Shortest interatomic distance and density of elemental crystals

Using PBEsol in the unnamed code, shortest interatomic distance and density were calculated for 10 elemental crystals, and the table gives the results.

```
crystal  structure  shortest distance (Å)  density (g/cm³)
Li         diamond                   2.55             0.45
Na         diamond                   3.24             0.73
Si            Ia-3                   2.34             2.59
C             Ia-3                   1.45             3.63
Sn           Im-3m                   2.85             4.50
Ge        P4_32_12                   2.48             5.92
Ge        I4_1/amd                   2.65             6.57
Bi            Imma                   3.23            10.71
W            Pm-3n                   2.52            19.16
Au             fcc                   2.89            19.21
```

Comparing the density with the shortest interatomic distance row by row gives no clear pattern. Of the crystals in the table, Au has the highest density, 19.21 g/cm³, and Li the lowest density, 0.45 g/cm³.